**Table of electron affinity, ionisation energy and minimum direct gap for films that contain tellurium**

Calculated electron affinity, ionisation energy and minimum direct gap are given for 14 films that contain tellurium. The calculations used PW91 and were run in GPAW 26.7.0. The input structures were relaxed with PBE prior to this work.

| crystal | crystal structure | film | electron affinity (eV) | ionisation energy (eV) | minimum direct gap (eV) |
|---|---|---|---|---|---|
| MgTe(10-10) | wurtzite | 4.0 Å | 3.02 | 5.861 | 2.846 |
| Pb3TeSe2(100) | Immm | 4.5 Å | 3.32 | 4.518 | 1.270 |
| Zn2TeSe(11-20) | R3m | 4.2 Å | 3.34 | 5.678 | 2.336 |
| ZnTe(10-10) | wurtzite | 7.5 Å | 3.61 | 5.322 | 1.715 |
| MgZnTe2(11-20) | P3m1 | 13.4 Å | 3.67 | 5.573 | 1.902 |
| SnPbTeS(11-20) | R3m | 8.8 Å | 3.67 | 4.623 | 1.085 |
| Sb4Te3S3(010) | C2/m | 8.2 Å | 3.67 | 4.926 | 1.349 |
| MgZnCd2Te4(010) | Cm | 9.2 Å | 3.76 | 5.470 | 1.711 |
| ZnCd2Te3(11-20) | P3m1 | 9.2 Å | 3.92 | 5.359 | 1.435 |
| PbTe(110) | rock salt | 18.6 Å | 4.04 | 4.829 | 0.849 |
| ZnCd3Te2Se2(010) | Cm | 8.9 Å | 4.07 | 5.517 | 1.443 |
| CdTe(10-10) | wurtzite | 12.1 Å | 4.13 | 5.357 | 1.231 |
| Sc2GeTe2Se2(100) | Imm2 | 8.5 Å | 4.13 | 4.694 | 0.648 |
| Ge2SnTe2Se(11-20) | P3m1 | 6.3 Å | 4.29 | 4.923 | 0.833 |

There is a tendency for the ionisation energy to be higher in crystals whose minimum direct gap is larger, with some exceptions. A counterexample is Pb3TeSe2(100) against Ge2SnTe2Se(11-20): its minimum direct gap is larger (1.270 eV against 0.833 eV), but its ionisation energy of 4.518 eV is lower than the 4.923 eV of Ge2SnTe2Se(11-20). MgTe(10-10) has the largest minimum direct gap in this set (2.846 eV). The smallest value is that of Sc2GeTe2Se2(100) (0.648 eV). A mean minimum direct gap of 2.153 eV is found for the 3 crystals that contain magnesium, and one of 1.290 eV for the rest.